Using VASP with r2SCAN, I obtained lattice parameter a and density of states near the Fermi level for 11 crystals of space group P6_3mc that contain carbon. These are listed in the table.

\begin{tabular}{lrr}
\hline
crystal & a (Å) & DOS within 0.2 eV of the Fermi level (states/eV per atom) \\
\hline
RuWCN & 2.89 & 0.587 \\
RuMoCN & 2.89 & 0.723 \\
TaSiC2 & 3.22 & 0.313 \\
VRuCN & 2.83 & 0.645 \\
VSiC2 & 3.10 & 0.454 \\
MoSiC2 & 3.11 & 0.311 \\
CrRuCN & 2.80 & 0.677 \\
TiRuCN & 2.97 & 0.415 \\
TaRuCN & 3.17 & 0.180 \\
Ge3C & 3.61 & 0.133 \\
VSbC2 & 3.33 & 0.550 \\
\hline
\end{tabular}

On the whole, a higher density of states near the Fermi level goes with a smaller lattice parameter a in this table. An exception is VSbC2: its density of states near the Fermi level (0.550 states/eV per atom) is higher than that of MoSiC2 (0.311 states/eV per atom), yet its lattice parameter a (3.33 Å) is larger than that of MoSiC2 (3.11 Å). The largest value of lattice parameter a in this set, 3.61 Å, is that of Ge3C. The smallest, 2.80 Å, is that of CrRuCN.